**Films that contain aluminium, computed ionisation energy, band gap and electron affinity**

The table below lists the ionisation energy, band gap and electron affinity of 9 films that contain aluminium, calculated with vdW-DF-cx in SIESTA 5.4.2. Prior to these calculations, all structures had been relaxed using PBE.

| crystal | crystal structure | film | ionisation energy (eV) | band gap (eV) | electron affinity (eV) |
|---|---|---|---|---|---|
| AlN(11-20) | wurtzite | 7.8 Å | 5.7 | 2.75 | 3.0 |
| ScAl2InO6(001) | P2_1/c | 10.3 Å | 7.0 | 1.69 | 5.3 |
| Ga3AlN4(10-10) | – | 11 Å, Al at the surface | 5.4 | 1.62 | 3.8 |
| AlBN2(11-20) | P3m1 | 4.3 Å | 4.9 | 1.53 | 3.4 |
| TaAlN2O(010) | Cc | 6.1 Å | 4.9 | 1.34 | 3.5 |
| Al3In2N5(11-20) | – | 8 Å, In at the surface | 4.9 | 0.96 | 4.0 |
| Al4InSb5(100) | Imm2 | 8.9 Å | 4.8 | 0.88 | 3.9 |
| AlGa2SbAs2(100) | I-4m2 | 8.4 Å | 4.7 | 0.87 | 3.9 |
| Al4SiC2(11-20) | R-3m | 3.6 Å | 4.3 | 0.70 | 3.6 |

On the whole, the band gap is larger where the ionisation energy is higher, though the tendency is not strict. Comparing ScAl2InO6(001) with AlN(11-20) gives a counterexample. The ionisation energy is higher for ScAl2InO6(001) (7.0 eV against 5.7 eV), while the band gap is smaller (1.69 eV against 2.75 eV).